### Crystals that contain antimony, minimum optical phonon frequency and formation energy from calculation

For 10 crystals that contain antimony, minimum optical phonon frequency and formation energy were computed at the AM05 level using VASP 6.6.1 and are summarized in the table.

| crystal | min. optical phonon at Γ (cm⁻¹) | formation energy (eV/atom) |
|---|---|---|
| TiNiSb (half-Heusler) | 215.06 | -0.5335 |
| MgCuSb (half-Heusler) | 165.18 | -0.2656 |
| ScPtSb (half-Heusler) | 157.75 | -1.1679 |
| YPtSb (half-Heusler) | 131.83 | -1.2110 |
| MgAuSb (half-Heusler) | 123.17 | -0.4263 |
| KLi2Sb (Heusler) | 120.97 | -0.4714 |
| MgInSb (half-Heusler) | 95.04 | 0.1046 |
| Al3SbAs2 (I-4m2) | 69.24 | -0.2646 |
| Ga3SbAs2 (I-4m2) | 55.28 | -0.2361 |
| In3Sb2P (Imm2) | 38.16 | -0.1068 |

The minimum optical phonon frequency of TiNiSb, 215.06 cm⁻¹, is the maximum of the set. The minimum, 38.16 cm⁻¹, belongs to In3Sb2P. The data show a general trend of minimum optical phonon frequency falling with increasing formation energy. TiNiSb deviates from this trend: its formation energy (-0.5335 eV/atom) exceeds that of YPtSb (-1.2110 eV/atom), yet its minimum optical phonon frequency (215.06 cm⁻¹) is higher than that of YPtSb (131.83 cm⁻¹). MgCuSb and Al3SbAs2 have nearly equal formation energy (-0.2656 eV/atom and -0.2646 eV/atom) but clearly different minimum optical phonon frequency (165.18 cm⁻¹ and 69.24 cm⁻¹).